## Effective electron mass, lattice parameter a and effective hole mass of crystals of space group P3m1 that contain sulfur

This table covers 10 crystals of space group P3m1 that contain sulfur and gives effective electron mass, lattice parameter a and effective hole mass for each. The values come from LDA calculations run in GPAW 26.7.0.

```
crystal      electron mass (mₑ)  a (Å)  hole mass (mₑ)
Ga2In2Se3S                  0.1   3.80            0.31
Zn8Te2Se3S3                 0.1   3.93            0.29
BeHgS2                      0.1   3.68            0.36
CdZnS2                      0.1   3.88            0.39
Ga3InSeS3                   0.1   3.66            0.30
Zn8SeS7                     0.2   3.76            0.41
Zn3BeS4                     0.2   3.65            0.47
Zn2BeS3                     0.4   3.63            0.42
W2Te2SeS                    0.5   3.32            0.83
ZrHfSn2S8                   0.6   3.60            0.75
```

The largest lattice parameter a belongs to Zn8Te2Se3S3 (3.93 Å), and the smallest lattice parameter a to W2Te2SeS (3.32 Å). Sort the rows by lattice parameter a, and the effective electron mass mostly falls.

Zn8SeS7 breaks the tendency. With 3.76 Å, its lattice parameter a is larger than the 3.66 Å of Ga3InSeS3. Its effective electron mass of 0.2 mₑ is larger than the 0.1 mₑ of Ga3InSeS3. The crystals that contain zinc, 5 of them, have a mean lattice parameter a of 3.77 Å. For those that do not, it is 3.61 Å.